### Crystals of space group C2/m with their calculated band gaps

This table gives calculated band gaps for 9 crystals of space group C2/m. The method is r2SCAN+D4, and the calculations were done in VASP. Before these calculations, the structures had been relaxed with r2SCAN+D3(BJ). The mean atomic mass is given for reference. It is derived from the formula, not computed.

```
crystal    band gap (eV)  mean atomic mass (u)
BiSbTe2Se           0.36                132.98
Bi4Te3S3            0.15                131.49
In2Te3              0.00                122.49
InSe                1.34                 96.90
Sb4Te3S3            0.00                 96.60
In4Se3S             0.97                 91.03
InSbS               1.12                 89.55
InS                 1.52                 73.44
MgCdH4O4            3.09                 20.47
```

The 4 crystals that contain tellurium have a mean band gap of 0.13 eV. For the others, the mean is 1.61 eV. The mean atomic mass mostly runs against the band gap. A larger band gap usually comes with a lower mean atomic mass. Not every crystal fits. BiSbTe2Se has the larger band gap (0.36 eV, against 0.00 eV for Sb4Te3S3) but the higher mean atomic mass (132.98 u, against 96.60 u).